Lattice parameter a and lattice parameter b for crystals of space group Pmn2_1 that contain boron

These are my PET-OMAD-S results from UPET for 8 crystals of space group Pmn2_1 that contain boron, listing the lattice parameter a and lattice parameter b of each.

```
crystal  a (Å)  b (Å)
ScVB2     3.05  6.211
HfVB2     3.09  6.060
ScTaB2    3.13  6.403
B2PN      2.84  5.119
B2AsN     2.94  5.281
FeNiB2    3.05  5.176
HfTiB2    3.12  6.261
HfNbB2    3.18  6.297
```

I see a tendency for a larger lattice parameter a to come with a larger lattice parameter b, with a few entries that don't follow it. I'd point to HfVB2 and ScVB2 as one exception. The lattice parameter a is 3.09 Å for HfVB2 and 3.05 Å for ScVB2, while the lattice parameter b is 6.060 Å for HfVB2 and 6.211 Å for ScVB2, so the lattice parameter b of HfVB2 is smaller despite its larger lattice parameter a.

The lattice parameter a ranges from 2.84 Å for B2PN up to 3.18 Å for HfNbB2. Averaged over the 3 crystals that contain hafnium, the lattice parameter a is 3.13 Å. For the rest it is 3.00 Å.